Crystals of space group Cm that contain sulfur: lattice parameter c, density and volume per atom

The table lists the lattice parameter c, density and volume per atom of 7 crystals of space group Cm that contain sulfur, calculated with r2SCAN+SOC in the unnamed code. The column of mean atomic mass comes from the chemical formula alone.

| crystal | c (Å) | density (g/cm³) | mean atomic mass (u) | volume per atom (Å³) |
|---|---|---|---|---|
| Zn3HgTe2SeS | 5.9137 | 6.04 | 95 | 26.213 |
| CaCu2SiSeS3 | 6.1064 | 3.78 | 46 | 20.363 |
| Zn3CdTe2SeS | 5.9133 | 5.35 | 84 | 26.174 |
| BeCu2SiSeS3 | 6.4723 | 4.07 | 42 | 17.313 |
| Zn3PbTe2SeS | 5.6334 | 5.84 | 96 | 27.343 |
| AlGaW2S8 | 6.1254 | 5.21 | 60 | 19.162 |
| ZnCu2SiSeS3 | 6.4939 | 4.41 | 49 | 18.644 |

The largest lattice parameter c belongs to ZnCu2SiSeS3, at 6.4939 Å. The smallest lattice parameter c belongs to Zn3PbTe2SeS, at 5.6334 Å. Where the volume per atom is larger, the lattice parameter c is usually smaller. Compare Zn3HgTe2SeS and Zn3CdTe2SeS: volume per atom 26.213 Å³ against 26.174 Å³, lattice parameter c 5.9137 Å against 5.9133 Å. Despite the larger volume per atom, Zn3HgTe2SeS has the larger lattice parameter c.